# Change in volume per atom, substitution energy and distance to the site's neighbours for a set of point defects in crystals that contain zinc

This table records the change in volume per atom, substitution energy and distance to the site's neighbours calculated for 8 point defects in crystals that contain zinc. SevenNet 0.13.0 was used with SevenNet-0+D3(BJ) throughout.

| crystal | crystal structure | defect | change in volume (%) | substitution energy (eV) | mean distance to neighbours (Å) |
|---|---|---|---|---|---|
| ZnS | P6_3mc | Bi-doped, cell of 32 atoms | 2.82 | 3.34 | 2.56 |
| Mg6ZnCdO8 | P4/mmm | N-doped, cell of 32 atoms | -0.03 | 4.46 | 2.14 |
| Cu2ZnSnSe4 | I-42m | As-doped, cell of 40 atoms | 2.16 | 1.36 | 2.65 |
| ZnCdTe2 | P3m1 | Al-doped, cell of 36 atoms | 0.20 | 0.04 | 2.66 |
| RbZn4As3 | P4/mmm | Cs-doped, cell of 32 atoms | 1.37 | -0.01 | 3.87 |
| Y4ZnP4O | P-43m | N-doped, cell of 40 atoms | 0.49 | 3.91 | 2.15 |
| Zn2CdHgS4 | P3m1 | Cu-doped, cell of 32 atoms | -0.84 | 1.40 | 2.32 |
| Zn2HgSn3P6 | P-4m2 | Nb-doped, cell of 24 atoms | -0.94 | 0.26 | 2.38 |

The distance to the site's neighbours ranged from 2.14 Å for N-doped Mg6ZnCdO8 to 3.87 Å for Cs-doped RbZn4As3. In most cases, a larger distance to the site's neighbours went with a lower substitution energy. Bi-doped ZnS and Cu-doped Zn2CdHgS4 went against this. With a distance to the site's neighbours of 2.56 Å, Bi-doped ZnS exceeded Cu-doped Zn2CdHgS4, at 2.32 Å, yet the substitution energy of Bi-doped ZnS was 3.34 eV and thus higher than the 1.40 eV of Cu-doped Zn2CdHgS4. The defects carried no charge. Their energies referred to exchange of atoms with the pure elements.